Formation energy and density for crystals of space group Cm that contain nitrogen

This table holds formation energy and density of 19 crystals of space group Cm that contain nitrogen, all worked out by calculation in MACE with MACE-MPA-0+D3(BJ).

| crystal | formation energy (eV/atom) | density (g/cm³) |
|---|---|---|
| YAl2Ga4InN8 | -0.8239 | 5.476 |
| HfGeN2O | -1.3993 | 6.361 |
| Y2Sc3AlN6 | -1.7866 | 4.912 |
| Al4Ga4PN7 | -0.8968 | 4.479 |
| Ga4N3Cl3 | -0.6606 | 3.637 |
| ScGaN2 | -1.1511 | 4.678 |
| Hf2N2O | -2.3608 | 11.401 |
| Ga2InN3 | -0.3847 | 6.452 |
| Y2Al3GaN6 | -1.2951 | 4.458 |
| AlIn7N8 | -0.2154 | 6.527 |
| HfGe5N4O6 | -1.2569 | 6.283 |
| Y2Sc3GaN6 | -1.6343 | 5.325 |
| Al2In2PN3 | -0.5584 | 4.958 |
| ZnGe2SnN4 | -0.0167 | 5.985 |
| Ga3AlN4 | -0.8638 | 5.423 |
| Zr3Hf3SN6O2 | -2.0720 | 8.380 |
| In7As2P3N2 | -0.0607 | 5.525 |
| AlB3PN3 | -0.6363 | 2.485 |
| Y7AlN8 | -1.6408 | 4.907 |

At the top of the range in density stands Hf2N2O, with 11.401 g/cm³. At the bottom stands AlB3PN3, with 2.485 g/cm³. Knowing the density of a crystal in this table says little about its formation energy. Mean density: 8.106 g/cm³ for the 4 crystals that contain oxygen, 5.015 g/cm³ for the rest.